Calculated maximum atomic spin moment and gap between filled and empty levels of 11 point defects in crystals that contain boron. Method PBE, program VASP. Prior structure relaxation: PBEsol.

```
crystal    crystal structure                                                                     defect  max. spin moment of an atom (μB)  gap between filled and empty levels (eV)
RbBF4                   Cmcm                                               Rb vacancy, cell of 35 atoms                              0.10                                      0.00
B3PC6N2                   P1                                                  O-doped, cell of 48 atoms                              0.31                                      0.31
Al2B3N5                   C2                                  N vacancy (site 2 of 3), cell of 29 atoms                              0.18                                      0.35
B3P2N                 Cmc2_1                                                  O-doped, cell of 48 atoms                              0.26                                      0.20
BC2N                  P222_1  N interstitial, −0.8% biaxial strain in the (010) plane, cell of 65 atoms                              0.43                                      1.05
VZn2BAs4                 I-4                                                 Ge-doped, cell of 32 atoms                              0.31                                      0.00
GaBSbAs                  R3m                                               Sb vacancy, cell of 27 atoms                              0.11                                      0.00
ScAlB2N4                  Pm                                               Al vacancy, cell of 31 atoms                              0.25                                      0.00
BaAl2B2O7                R32                                               Ba vacancy, cell of 47 atoms                              0.15                                      0.00
BN                         –                                           O-doped, sheet, cell of 32 atoms                              0.08                                      0.00
CsBC7                   Amm2                                                B vacancy, cell of 35 atoms                              0.32                                      0.57
```

Of all entries, the N interstitial in BC2N has the largest maximum atomic spin moment and O-doped BN the smallest maximum atomic spin moment, with 0.43 μB and 0.08 μB. On the whole, the larger the maximum atomic spin moment, the larger the gap between filled and empty levels. An exception is Ge-doped VZn2BAs4: its maximum atomic spin moment is larger than that of the N vacancy in Al2B3N5 (0.31 μB against 0.18 μB), yet its gap between filled and empty levels is smaller (0.00 eV against 0.35 eV). The 3 crystals that contain carbon have a mean maximum atomic spin moment of 0.35 μB, the others 0.18 μB.